# Crystals that contain indium, density, mean nearest-neighbour distance, band gap and formation energy from calculation

This table gives density, mean nearest-neighbour distance, band gap and formation energy for 6 crystals that contain indium, all values calculated with PBEsol in Quantum ESPRESSO.

```
crystal             density (g/cm³)  mean nearest-neighbour distance (Å)  band gap (eV)  formation energy (eV/atom)
GaIn3As2N2 (P3m1)             6.163                                2.261           0.00                       0.019
AlInBAs3 (Imm2)               4.951                                2.336           0.17                       0.013
In3Pd (Cu3Au type)            9.124                                3.073           0.00                      -0.096
Y2InPdSn4 (P4/mmm)            7.945                                3.110           0.00                      -0.607
Sc6InN7 (R-3m)                5.051                                2.239           0.19                      -1.770
Hf2In2O7 (C2/m)               7.068                                1.988           2.61                      -2.568
```

A larger mean nearest-neighbour distance tends to go with a smaller band gap. Although the mean nearest-neighbour distance of AlInBAs3 is larger than that of GaIn3As2N2 (2.336 Å against 2.261 Å), its band gap is larger (0.17 eV against 0.00 eV). Calculated with PBEsol, band gaps usually fall below the measured values.